Films with (010) faces: density of states near the Fermi level and work function

This update covers 9 films with (010) faces, with the density of states near the Fermi level and work function of each calculated with optB88-vdW in CP2K. For the geometry, we relied on structures relaxed earlier with PBEsol.

<table>
<tr><th>crystal</th><th>crystal structure</th><th>film</th><th>DOS within 0.2 eV of the Fermi level (states/eV per atom)</th><th>work function (eV)</th></tr>
<tr><td>TaNb(010)</td><td>Cmmm</td><td>9.3 Å</td><td>1.29</td><td>5.048</td></tr>
<tr><td>Ta2W3Mo(010)</td><td>Cmm2</td><td>4.5 Å</td><td>1.10</td><td>4.826</td></tr>
<tr><td>W3Mo2(010)</td><td>Fmmm</td><td>4.5 Å</td><td>0.91</td><td>4.692</td></tr>
<tr><td>Hf2NiCu(010)</td><td>Amm2</td><td>4.8 Å</td><td>0.90</td><td>3.924</td></tr>
<tr><td>TaNb3AsP3(010)</td><td>Cm</td><td>8.4 Å</td><td>0.62</td><td>4.818</td></tr>
<tr><td>Zr2SiGe(010)</td><td>Pmn2_1</td><td>14.0 Å</td><td>0.50</td><td>3.015</td></tr>
<tr><td>Ti3CN2(010)</td><td>Immm</td><td>4.2 Å</td><td>0.44</td><td>3.226</td></tr>
<tr><td>ReSb4(010)</td><td>P-1</td><td>19.4 Å</td><td>0.43</td><td>4.635</td></tr>
<tr><td>Si2GeC(010)</td><td>Cm</td><td>5.2 Å</td><td>0.19</td><td>4.572</td></tr>
</table>

The density of states near the Fermi level is highest for TaNb(010) and lowest for Si2GeC(010), with values of 1.29 states/eV per atom and 0.19 states/eV per atom. On the whole, the density of states near the Fermi level follows the work function upward, although some crystals may not fit the trend. A case that breaks the pattern is Si2GeC(010) next to Zr2SiGe(010). Its work function is larger, 4.572 eV compared with 3.015 eV, and still its density of states near the Fermi level is lower, 0.19 states/eV per atom compared with 0.50 states/eV per atom. The work function barely separates W3Mo2(010) from ReSb4(010), at 4.692 eV and 4.635 eV, while the density of states near the Fermi level does, at 0.91 states/eV per atom and 0.43 states/eV per atom.